Computed isotopically pure lattice thermal conductivity at 300 K and formation energy for a set of crystals that contain tellurium

For 14 crystals that contain tellurium, the isotopically pure lattice thermal conductivity at 300 K and formation energy were computed with PET-OMat-S. The program used was UPET. The table summarises the results. Unlike the other columns, the mean atomic mass does not come from the calculations but from the formula of each crystal.

| crystal | mean atomic mass (u) | lattice thermal conductivity at 300 K, single isotopes (W/(m K)) | formation energy (eV/atom) |
|---|---|---|---|
| MgZnTe2 (P3m1) | 86.2 | 7.88 | −0.66 |
| Na2Te (antifluorite) | 57.9 | 2.87 | −0.95 |
| Cd3HgTe2Se2 (P3m1) | 118.9 | 1.20 | −0.45 |
| Ag2SiTe3 (Cmc2_1) | 104.4 | 0.50 | −0.08 |
| Cd5TeSeS3 (R3m) | 86.5 | 3.13 | −0.58 |
| MgZn3Te4 (P3m1) | 91.4 | 9.43 | −0.57 |
| Cd3Te2S (P3m1) | 104.1 | 2.99 | −0.48 |
| ZnCdTe2 (Pmc2_1) | 108.2 | 4.93 | −0.46 |
| Mg3ZnTe4 (P-43m) | 81.1 | 10.36 | −0.77 |
| Cd2TeSe (P-4m2) | 107.8 | 4.68 | −0.53 |
| MgCdTe2 (Pmc2_1) | 98.0 | 4.32 | −0.67 |
| KLiTe (P4/nmm) | 57.9 | 1.92 | −1.09 |
| BeTe (wurtzite) | 68.3 | 114.81 | −0.38 |
| CdTe (zinc blende) | 120.0 | 5.96 | −0.46 |

Among these crystals, the isotopically pure lattice thermal conductivity at 300 K is highest for BeTe and lowest for Ag2SiTe3, with values of 114.81 W/(m K) and 0.50 W/(m K) respectively. Knowing the mean atomic mass of a crystal in this table does not allow a reliable guess at its isotopically pure lattice thermal conductivity at 300 K.